Crystals of the CsCl type compared by elastic constant C12, lattice parameter a and elastic constant C44

Calculations with MACE-MPA-0 in MACE give the elastic constant C12, lattice parameter a and elastic constant C44 shown here. The set holds 8 crystals of the CsCl type.

```
crystal	C12 (GPa)	a (Å)	C44 (GPa)
InSn	42.20	3.796	11.04
YAg	46.09	3.653	35.47
AgSn	51.34	3.580	5.63
TiAu	124.04	3.270	70.73
HfRu	121.74	3.244	75.45
AlPt	204.57	3.078	71.81
TiRu	138.44	3.077	82.26
CoMo	272.32	2.981	80.71
```

Lattice parameter a spans from 2.981 Å for CoMo to 3.796 Å for InSn. So InSn has the largest lattice parameter a and CoMo the smallest lattice parameter a. There is a tendency here. Crystals with a higher elastic constant C12 mostly show a smaller lattice parameter a. Take TiAu and HfRu. TiAu has the higher elastic constant C12, 124.04 GPa against 121.74 GPa. But its lattice parameter a is larger, 3.270 Å against 3.244 Å.